Crystals of two elements compared by maximum zone-centre phonon frequency without LO shift, Debye temperature, linear thermal expansion coefficient at 300 K and Young's modulus

The table lists the maximum zone-centre phonon frequency without LO shift, Debye temperature, linear thermal expansion coefficient at 300 K and Young's modulus of 16 crystals of two elements, calculated with PET-OMAD-S in UPET.

| crystal | max. phonon at Γ, no LO shift (cm⁻¹) | elastic Debye temperature (K) | linear thermal expansion at 300 K (×10⁻⁶/K) | Young's modulus (GPa) |
|---|---|---|---|---|
| SrCd (CsCl type) | 108.2 | 189.0 | 22.89 | 43.01 |
| BaPd (Cmcm) | 124.1 | 153.2 | 19.04 | 36.60 |
| LaIn3 (Cu3Au type) | 138.2 | 211.2 | 19.82 | 70.91 |
| Na2Se (antifluorite) | 173.2 | 254.7 | 31.50 | 34.69 |
| OsTe2 (Pa-3) | 200.8 | 318.2 | 6.21 | 203.25 |
| NaAu2 (cubic Laves) | 204.7 | 197.0 | 13.00 | 79.48 |
| TiPd3 (Cu3Au type) | 209.9 | 412.4 | 12.44 | 247.72 |
| TiRh3 (Cu3Au type) | 221.7 | 481.5 | 8.46 | 330.91 |
| LuMg (CsCl type) | 223.9 | 213.6 | 14.59 | 60.58 |
| NbGa3 (I4/mmm) | 235.6 | 387.6 | 16.04 | 174.36 |
| VPd (P4/mmm) | 244.6 | 484.9 | 9.44 | 296.53 |
| NiRu (P4/mmm) | 250.9 | 491.1 | 9.00 | 328.99 |
| Mg2Ge (Pnma) | 289.3 | 310.6 | 22.76 | 56.68 |
| LiI (wurtzite) | 297.3 | 107.4 | 39.68 | 9.91 |
| Be2B (antifluorite) | 708.2 | 1337.9 | 6.11 | 304.66 |
| SiC (Imm2) | 905.8 | 912.8 | 3.05 | 282.39 |

Where the Young's modulus is higher, the linear thermal expansion coefficient at 300 K tends to be smaller. TiRh3 breaks this tendency: its Young's modulus is higher than that of SiC (330.91 GPa against 282.39 GPa), yet its linear thermal expansion coefficient at 300 K is larger (8.46 ×10⁻⁶/K against 3.05 ×10⁻⁶/K).